Calculated density of states near the Fermi level, surface energy and mean nearest-neighbour distance of films with (10-10) faces that contain hafnium

Listed below are 12 films with (10-10) faces that contain hafnium with their density of states near the Fermi level, surface energy and mean nearest-neighbour distance, all calculated with PBEsol using GPAW.

| crystal | crystal structure | film | DOS within 0.2 eV of the Fermi level (states/eV per atom) | surface energy (J/m²) | mean nearest-neighbour distance (Å) |
|---|---|---|---|---|---|
| HfSi(10-10) | NiAs type | 15.9 Å | 0.3 | 1.508 | 2.6695 |
| HfTa2C3(10-10) | P-3m1 | 11.0 Å | 0.3 | 4.080 | 2.1133 |
| ScHf2C3(10-10) | P-3m1 | 11.3 Å | 0.4 | 3.917 | 2.1980 |
| Hf2TiN3(10-10) | P-3m1 | 5.4 Å | 0.4 | 2.948 | 2.0223 |
| HfAl2(10-10) | P6_3/mmc | 13.5 Å | 0.5 | 1.860 | 2.7165 |
| ZrHf2C3(10-10) | P-3m1 | 11.3 Å | 0.5 | 4.215 | 2.2121 |
| Zr2HfN3(10-10) | P-3m1 | 8.3 Å | 0.5 | 2.887 | 2.1408 |
| Hf2TiC3(10-10) | P-3m1 | 8.3 Å | 0.5 | 4.196 | 2.1294 |
| HfNbC2(10-10) | R-3m | 5.5 Å | 0.6 | 3.906 | 2.0647 |
| HfGaCo(10-10) | P-62m | 6.0 Å | 1.1 | 2.474 | 2.4808 |
| Hf2S(10-10) | P6_3/mmc | 5.8 Å | 1.2 | 2.220 | 2.5161 |
| Hf(10-10) | hcp | 11.0 Å | 1.3 | 2.063 | 3.0629 |

Most crystals with a higher surface energy show a smaller mean nearest-neighbour distance. An exception appears when ZrHf2C3(10-10) is compared with Hf2TiN3(10-10). With a surface energy of 4.215 J/m² against 2.948 J/m², ZrHf2C3(10-10) has the higher surface energy, while its mean nearest-neighbour distance (2.2121 Å) is larger than that of Hf2TiN3(10-10) (2.0223 Å). The mean surface energy is 4.063 J/m² for the 5 crystals that contain carbon and 2.280 J/m² for the others. The highest surface energy in the table belongs to ZrHf2C3(10-10), at 4.215 J/m², and the lowest to HfSi(10-10), at 1.508 J/m².